# Density, formation energy and mean nearest-neighbour distance across crystals that contain boron

Below are 10 crystals that contain boron. The density, formation energy and mean nearest-neighbour distance shown for them are PBE results from VASP. The mean atomic mass is not a calculated result. It follows directly from the formula.

```
crystal       structure  density (g/cm³)  formation energy (eV/atom)  mean nearest-neighbour distance (Å)  mean atomic mass (u)
CaLi4B2O6          Pnnm              2.3                     -2.4793                                 1.64                 14.27
In3B3Sb5As         P3m1              6.1                      0.2875                                 2.50                 88.38
CoB                Cmcm              7.4                     -0.3814                                 1.96                 34.87
AlIn2B5N8          P3m1              5.0                     -0.2704                                 1.65                 26.42
TaNb2WB4            R3m             10.3                     -0.5340                                 2.28                 74.23
B5SbAs2P2         I-4m2              4.6                     -0.0218                                 2.06                 38.76
Fe4NiPd3B8           Cm              8.1                     -0.2080                                 1.98                 42.99
InBN2                Cm              6.1                      0.1040                                 1.74                 38.41
B5P4N               R3m              3.0                     -0.2946                                 1.85                 19.20
Al5Ga3B2As10        R3m              4.2                     -0.1013                                 2.37                 55.75
```

The mean nearest-neighbour distance and the mean atomic mass tend to move together. A larger mean nearest-neighbour distance usually comes with a higher mean atomic mass. There can be exceptions. Compare CoB with InBN2. The mean nearest-neighbour distance is 1.96 Å for CoB and 1.74 Å for InBN2. The mean atomic mass is 34.87 u for CoB and 38.41 u for InBN2. So here the trend breaks, since the mean atomic mass of CoB is lower. In3B3Sb5As has the largest mean nearest-neighbour distance here, 2.50 Å. CaLi4B2O6 has the smallest, 1.64 Å.